The following table contains calculated values of volume per atom, density and band gap for 8 crystals of space group Fmm2 that contain sulfur. The calculations were carried out in VASP with PBEsol.

| crystal | volume per atom (Å³) | density (g/cm³) | band gap (eV) |
|---|---|---|---|
| MgZn3Se2S2 | 21.618 | 4.25 | 1.8 |
| Ga2Ag2SeS3 | 21.633 | 5.09 | 0.3 |
| TiAg4Se2S2 | 22.358 | 5.79 | 1.0 |
| ZnAg2GeSe2S2 | 22.491 | 5.31 | 0.0 |
| Ag2HgSnSe2S2 | 25.604 | 6.14 | 0.0 |
| Ga2Tl2TeSe2S | 25.928 | 6.93 | 0.2 |
| Na2HgSnTe2S2 | 31.855 | 4.46 | 0.0 |
| K2HgSnTe2S2 | 36.483 | 4.08 | 0.0 |

In general, the band gap tends to be smaller where the volume per atom is larger. This is a tendency, not a strict rule. Not all crystals follow the trend, as Ga2Tl2TeSe2S and ZnAg2GeSe2S2 show. The volume per atom is larger for Ga2Tl2TeSe2S (25.928 Å³ versus 22.491 Å³), but the band gap of Ga2Tl2TeSe2S, 0.2 eV, is larger than that of ZnAg2GeSe2S2, 0.0 eV. If only the 3 crystals that contain tin are considered, a mean band gap of 0.0 eV is obtained, compared with 0.7 eV for the remaining crystals. If TiAg4Se2S2 is compared with ZnAg2GeSe2S2, almost equal values of volume per atom are found, 22.358 Å³ and 22.491 Å³. The band gap is clearly different, though: 1.0 eV and 0.0 eV.

Whether all of these crystals can be made is not shown by calculations of this kind, and some of them exist only on paper.